## Computed values of volume per atom and c-axis phonon-limited resistivity at 300 K for crystals that contain titanium

The following table gives 10 crystals that contain titanium together with their volume per atom and c-axis phonon-limited resistivity at 300 K, as obtained from r2SCAN calculations run in the unnamed plane-wave code. The mean atomic mass, by contrast, is not a result of the calculations. It can be found from the formula.

| crystal | structure | mean atomic mass (u) | volume per atom (Å³) | c-axis phonon-limited resistivity at 300 K (μΩ cm) |
|---|---|---|---|---|
| TiVB2 | P4/mmm | 30.11 | 10.58 | 7.55 |
| Ti2VC3 | P-3m1 | 30.45 | 9.68 | 29.77 |
| ZrTiN2 | R3m | 41.78 | 13.59 | 39.40 |
| Ti2Ge | P-62m | 56.12 | 16.25 | 16.39 |
| TiVGe2 | P4/mmm | 61.02 | 16.40 | 69.03 |
| HfTiCO | P4/mmm | 63.59 | 10.96 | 30.18 |
| Ti2Al2NiCu2Pt | P-4m2 | 66.32 | 13.60 | 60.16 |
| TiTaN | P4/nmm | 80.94 | 12.59 | 59.00 |
| TiTaSi | P-62m | 85.63 | 15.64 | 113.17 |
| TiAl2W5 | P-4m2 | 127.63 | 15.41 | 54.13 |

Crystals with a higher mean atomic mass tend to have a higher c-axis phonon-limited resistivity at 300 K as well, although the trend is not strict. Look at TiAl2W5 and TiVGe2 to see that the rule is not strict: TiAl2W5 has a higher mean atomic mass (127.63 u against 61.02 u), but a lower c-axis phonon-limited resistivity at 300 K (54.13 μΩ cm against 69.03 μΩ cm).